Volume per atom, maximum atomic spin moment and band gap on the k-point mesh of crystals that contain fluorine

The following volume per atom, maximum atomic spin moment and band gap on the k-point mesh values were obtained from VASP calculations with PBE+U. The set comprised 9 crystals that contain fluorine. Gaps under 0.1 eV are given as zero.

```
crystal     structure  volume per atom (Å³)  max. spin moment of an atom (μB)  gap on the k-point mesh (eV)
Mn6O11F          Amm2                  10.0                              3.63                          0.00
NiAuF4           Cmmm                  13.8                              1.81                          0.00
CrCuAg6F12        R-3                  15.6                              2.92                          0.26
MnTlAg2F7        Imma                  16.1                              4.61                          0.33
Cs2VCuF6         R-3m                  16.9                              1.91                          0.93
CsFeRhF6         Imma                  16.9                              3.79                          0.99
LiMnOF2          C2/c                  11.3                              3.94                          1.11
LiNi2SnF9        Cccm                  11.7                              1.84                          2.64
ZrInNiF7         Cmcm                  15.1                              1.86                          3.45
```

The volume per atom did not follow the maximum atomic spin moment in any evident way. The upper end of the maximum atomic spin moment range was 4.61 μB, for MnTlAg2F7. The lower end was 1.81 μB, for NiAuF4. The 3 crystals that contain manganese had a mean maximum atomic spin moment of 4.06 μB, the others one of 2.35 μB.